# Crystals that contain bromine, computed mean nearest-neighbour distance, minimum direct gap and formation energy

Below are mean nearest-neighbour distance, minimum direct gap and formation energy of 7 crystals that contain bromine. The values come from rSCAN calculations run in GPAW.

```
crystal,structure,mean nearest-neighbour distance (Å),minimum direct gap (eV),formation energy (eV/atom)
NaBr,rock salt,2.97,4.9,-1.8855
CsBr,CsCl type,3.74,5.1,-2.0743
TiSnBr6,Fm-3m,2.56,1.5,-1.1410
NaAgIBr,R3m,2.98,2.6,-1.0791
KBr,CsCl type,3.43,5.0,-2.0004
NaAgBrCl,R3m,2.82,2.9,-1.2704
RbBr,CsCl type,3.57,4.9,-2.0255
```

Crystals with a larger minimum direct gap mostly have a larger mean nearest-neighbour distance as well. The tendency does not hold for NaBr and NaAgIBr. Despite a larger minimum direct gap (4.9 eV against 2.6 eV), NaBr has a smaller mean nearest-neighbour distance, 2.97 Å against 2.98 Å. CsBr has the largest mean nearest-neighbour distance, 3.74 Å. TiSnBr6 has the smallest, 2.56 Å. Down the group, mean nearest-neighbour distance rises at each step: KBr 3.43 Å, RbBr 3.57 Å, CsBr 3.74 Å.